We begin with a table of 16 crystals of space group R3 that contain oxygen and their band gap and effective hole mass. The values come from calculations with PBEsol, carried out in VASP 6.6.1. Before these calculations, the structures had been relaxed with another method, PBE. Unlike the other columns, the mean atomic mass does not come from the calculations but from the formula of each crystal.

\begin{tabular}{lrrr}
\hline
crystal & mean atomic mass (u) & band gap (eV) & hole mass (mₑ) \\
\hline
BaAl2SnO6 & 40.60 & 1.7 & 1.341 \\
Al2GeSnO6 & 34.13 & 1.0 & 1.843 \\
Li2TiWO6 & 34.16 & 2.9 & 1.889 \\
Mg2GeSnO6 & 33.59 & 2.9 & 1.895 \\
ScGaIn2O6 & 44.03 & 2.2 & 2.041 \\
Nb2PbO6 & 54.33 & 2.7 & 2.236 \\
Li2WSnO6 & 41.24 & 2.5 & 2.323 \\
MgZnSi2O6 & 24.18 & 4.2 & 2.371 \\
LuAl3O6 & 35.19 & 4.7 & 2.406 \\
LaAl2BiO6 & 49.78 & 3.1 & 2.442 \\
LuGaIn2O6 & 57.03 & 1.9 & 2.529 \\
NaLiTaNbO6 & 39.98 & 3.1 & 2.540 \\
HfZn2SnO6 & 52.40 & 2.4 & 2.909 \\
Ti2CdGeO6 & 37.68 & 1.3 & 3.181 \\
Ti2ZnGeO6 & 32.97 & 1.5 & 4.907 \\
Sc2AlBiO6 & 42.19 & 2.7 & 8.023 \\
\hline
\end{tabular}

The band gap and the mean atomic mass seem to vary independently of each other in this table. On average, the band gap is 1.7 eV for the 4 crystals that contain germanium and 2.8 eV for the rest. The band gap of LuAl3O6, 4.7 eV, is the largest in the table, while that of Al2GeSnO6, 1.0 eV, is the smallest.

Band gaps calculated with PBEsol are usually smaller than measured ones.